Computed values: distance to the site's neighbours, maximum gap near the Fermi level and change in volume per atom of mercury-doped crystals

Here we look at 8 mercury-doped crystals. For each one, the table gives the distance to the site's neighbours, maximum gap near the Fermi level and change in volume per atom as calculated with r2SCAN using VASP.

```
crystal,crystal structure,defect,mean distance to neighbours (Å),max. gap near the Fermi level (eV),change in volume (%)
MgAlInO4,Imma,"Hg-doped, cell of 28 atoms",2.250,2.043,1.19
Al3GaSb3As,R3m,"Hg-doped, cell of 32 atoms",2.744,0.572,0.93
BPO4,I-4,"Hg-doped, cell of 48 atoms",2.109,4.403,5.09
SrAlGeH,P3m1,"Hg-doped, cell of 72 atoms",2.095,0.953,0.63
AlGaInAs3,P3m1,"Hg-doped, cell of 24 atoms",2.628,0.564,1.61
ScAlInN3,P3m1,"Hg-doped, cell of 36 atoms",2.251,0.949,0.53
BN,zinc blende,"Hg-doped, cell of 54 atoms",1.968,3.617,5.78
Al2InN3,P3m1,"Hg-doped, cell of 48 atoms",2.216,1.111,0.11
```

Among these crystals, Hg-doped BPO4 has the largest maximum gap near the Fermi level (4.403 eV). The smallest value, 0.564 eV, is found for Hg-doped AlGaInAs3. One trend stands out: when the distance to the site's neighbours is larger, the maximum gap near the Fermi level is in most cases smaller. Exceptions do occur, such as Hg-doped MgAlInO4 compared with Hg-doped SrAlGeH. With 2.250 Å against 2.095 Å, Hg-doped MgAlInO4 has the larger distance to the site's neighbours, but its maximum gap near the Fermi level (2.043 eV) is larger than that of Hg-doped SrAlGeH (0.953 eV). Look at Hg-doped BPO4 next to Hg-doped SrAlGeH. Both have about the same distance to the site's neighbours (2.109 Å against 2.095 Å), but the maximum gap near the Fermi level is 4.403 eV for Hg-doped BPO4 and 0.953 eV for Hg-doped SrAlGeH.